**Mean nearest-neighbour distance, density of states near the Fermi level and surface energy for films that contain indium**

Calculated mean nearest-neighbour distance, density of states near the Fermi level and surface energy of 13 films that contain indium are given below. Method: PBEsol. Program: VASP.

| crystal | crystal structure | film | mean nearest-neighbour distance (Å) | DOS within 0.2 eV of the Fermi level (states/eV per atom) | surface energy (J/m²) |
|---|---|---|---|---|---|
| In3TeSeS(11-20) | P3m1 | 4.1 Å | 2.6774 | 0.27 | 0.3 |
| GaIn2Te2Se(11-20) | P3m1 | 6.3 Å | 2.7694 | 0.18 | 0.4 |
| GaIn2Te3(100) | C2/m | 6.4 Å | 2.9031 | 0.48 | 0.4 |
| InAgSn(11-20) | P3m1 | 6.9 Å | 2.7854 | 0.32 | 0.5 |
| In5Sn(010) | C2/m | 3.4 Å | 3.0081 | 0.58 | 0.5 |
| MgGaIn2(110) | I-4m2 | 6.6 Å | 3.0376 | 0.48 | 0.6 |
| In2Ni3Sb2(001) | C2/m | 5.0 Å | 2.5395 | 0.63 | 0.7 |
| In2Au(111) | antifluorite | 11.3 Å | 2.8360 | 0.48 | 0.7 |
| In3Au2Sn(11-20) | R3m | 7.0 Å | 2.8024 | 0.47 | 0.7 |
| InP(110) | rock salt | 5.8 Å | 2.6818 | 0.65 | 0.9 |
| CaIn(100) | I4/mmm | 7.3 Å | 3.1429 | 0.77 | 0.9 |
| InNiAg(100) | I4mm | 9.4 Å | 2.5520 | 0.56 | 1.2 |
| NbInNi2(110) | P4/mmm | 6.6 Å | 2.5410 | 0.52 | 1.5 |

The highest density of states near the Fermi level belongs to CaIn(100), at 0.77 states/eV per atom. The lowest belongs to GaIn2Te2Se(11-20), at 0.18 states/eV per atom. As a tendency, surface energy is higher in crystals whose density of states near the Fermi level is higher. In5Sn(010) and In2Au(111) depart from this. The density of states near the Fermi level of In5Sn(010) is higher (0.58 states/eV per atom against 0.48 states/eV per atom), but its surface energy is lower (0.5 J/m² against 0.7 J/m²). The mean density of states near the Fermi level is 0.31 states/eV per atom among the 3 crystals that contain tellurium and 0.55 states/eV per atom among the others.